For 8 crystals that contain cobalt, the table reports shear modulus and Poisson's ratio. All entries come from MACE-MPA-0 calculations run in MACE.

| crystal | shear modulus (GPa) | Poisson's ratio |
|---|---|---|
| CrCoCuPb (F-43m) | 19.42 | 0.41 |
| FeCo3 (C2/m) | 56.94 | 0.34 |
| VCo2Si6 (P-3m1) | 61.55 | 0.30 |
| FeCo2Pt2 (I4/mmm) | 65.18 | 0.36 |
| Co3Cu2 (Immm) | 80.53 | 0.29 |
| Co3Cu (C2/m) | 88.25 | 0.29 |
| MnFeCoNi5 (Pmm2) | 97.34 | 0.28 |
| Co4Ni3 (I4/mmm) | 108.18 | 0.28 |

As a rule, though not always, the entries with a higher shear modulus show a lower Poisson's ratio. Consider FeCo2Pt2 and FeCo3. Although the shear modulus of FeCo2Pt2 is higher (65.18 GPa against 56.94 GPa), its Poisson's ratio is higher: 0.36 against 0.34.